Computed Grüneisen parameter and linear thermal expansion coefficient at 300 K for elemental crystals

Below are the Grüneisen parameter and linear thermal expansion coefficient at 300 K of 7 elemental crystals. All values were calculated with PBEsol in VASP.

| crystal | structure | Grüneisen parameter at 300 K | linear thermal expansion at 300 K (×10⁻⁶/K) |
|---|---|---|---|
| Si | Cmcm | 0.17 | 1 |
| Zr | hcp | 0.87 | 5 |
| Ge | P4_2/mnm | 0.67 | 6 |
| Cr | bcc | 1.62 | 6 |
| V | bcc | 1.53 | 8 |
| Cu | fcc | 2.04 | 14 |
| Te | P3_121 | 1.13 | 14 |

Where the Grüneisen parameter was larger, the linear thermal expansion coefficient at 300 K was usually larger too. A counterexample was Cr compared with Te. Its Grüneisen parameter of 1.62 exceeded the 1.13 of Te, but its linear thermal expansion coefficient at 300 K of 6 ×10⁻⁶/K was smaller than the 14 ×10⁻⁶/K of Te.